For 9 crystals that contain magnesium, we calculated elastic constant C12, formation energy and elastic constant C44 with MACE-MPA-0 as implemented in MACE, and the results are collected below.

| crystal | structure | C12 (GPa) | formation energy (eV/atom) | C44 (GPa) |
|---|---|---|---|---|
| MgTiZnSnO6 | R3 | 103 | −2.37 | 37.36 |
| Mg2AlInO5 | P6_3/mmc | 116 | −2.61 | 51.30 |
| Mg3Ni3P4 | P-43m | 77 | −0.41 | 27.51 |
| Mg7Ti | Fm-3m | 38 | 0.10 | 32.97 |
| MgZn2Cu2O5 | R3m | 107 | −1.38 | 23.73 |
| Y2Mg3Sb4 | P-43m | 32 | −0.45 | 1.79 |
| Mg4TeSe2S | P3m1 | 38 | −1.19 | 14.41 |
| Mg2ZnCdSe4 | R-3m | 48 | −0.82 | 26.60 |
| MgCd4O5 | R-3m | 93 | −1.46 | 46.41 |

On the whole, a crystal with a higher elastic constant C12 usually has a lower formation energy. The tendency does not hold for Mg3Ni3P4 and Mg4TeSe2S. The elastic constant C12 is 77 GPa for Mg3Ni3P4 and 38 GPa for Mg4TeSe2S, while the formation energy is −0.41 eV/atom and −1.19 eV/atom respectively, so the formation energy of Mg3Ni3P4 is higher. The 4 crystals that contain oxygen have a mean formation energy of −1.96 eV/atom, and the others one of −0.55 eV/atom.